## Computed maximum shift of a host atom and gap between filled and empty levels of point defects in crystals that contain tin

The maximum shift of a host atom and gap between filled and empty levels given here for 12 point defects in crystals that contain tin came from r2SCAN+rVV10 calculations run in VASP.

```
crystal    crystal structure                                                       defect  max. shift of a host atom (Å)  gap between filled and empty levels (eV)
Si2GeSn                P-4m2                          Si-on-Sn antisite, cell of 32 atoms                          0.180                                      0.41
Si5Sn                   P3m1                   Si vacancy (site 1 of 5), cell of 23 atoms                          0.433                                      0.00
ZrSnS4                  P2/m   Sn-on-S antisite (next to 2 Sn and 1 Zr), cell of 24 atoms                          0.564                                      0.02
SnSb2Te4                R-3m                          Te-on-Sb antisite, cell of 28 atoms                          0.068                                      0.00
SnICl                   Pnma                          Sn-on-Cl antisite, cell of 24 atoms                          0.494                                      0.00
MgSnTeS                  R3m                           S-on-Te antisite, cell of 28 atoms                          0.149                                      0.43
GeSnO2                P4/nmm                          Sn-on-Ge antisite, cell of 32 atoms                          0.074                                      0.62
GeSnTeS                  R3m                                 Te vacancy, cell of 27 atoms                          0.725                                      0.00
Ge7SnSe7S                 Pm                   Se vacancy (site 4 of 7), cell of 31 atoms                          0.934                                      0.80
Hf2SiSnO8              I-4m2                   Hf vacancy (8-fold site), cell of 23 atoms                          0.403                                      1.44
SnSeS                   P3m1            S-on-Sn antisite (next to 6 Se), cell of 24 atoms                          0.091                                      0.71
PtSnSe2S2                 Pm  Pt-on-Se antisite (next to 2 Pt and 1 Sn), cell of 24 atoms                          0.222                                      0.86
```

Knowing the gap between filled and empty levels of a crystal here gave no clear indication of its maximum shift of a host atom. At the two ends of the range of maximum shift of a host atom stood the Se vacancy in Ge7SnSe7S with 0.934 Å and the Te-on-Sb antisite in SnSb2Te4 with 0.068 Å.